Using PBEsol as implemented in VASP 6.6.1, the degree of spin polarisation near the Fermi level, density of states near the Fermi level and maximum atomic spin moment were calculated for 8 crystals of space group P4/mmm. The results are shown below. It is worth remembering that calculations like these do not show which of the crystals can be made. Some exist only on paper.

```
crystal    degree of spin polarisation (%)  DOS within 0.2 eV of the Fermi level (states/eV per atom)  max. spin moment of an atom (μB)
V2FeAu                                14.1                                                        1.4                               1.1
Fe3Ni2                                13.7                                                        0.7                               2.5
MnZn2                                 54.6                                                        0.8                               2.8
Sr2TiVO6                              35.0                                                        0.3                               0.5
TaVCo2                                21.2                                                        1.0                               0.3
Co2NiRh                               46.6                                                        1.4                               1.7
Ca2TaRuO6                             30.2                                                        0.3                               0.7
SrMnCO2                                0.9                                                        0.4                               1.9
```

Averaged over the 3 crystals that contain oxygen, the density of states near the Fermi level is 0.3 states/eV per atom, against 1.1 states/eV per atom for the remaining crystals. If we sort the crystals by maximum atomic spin moment, the density of states near the Fermi level goes up and down without a clear pattern.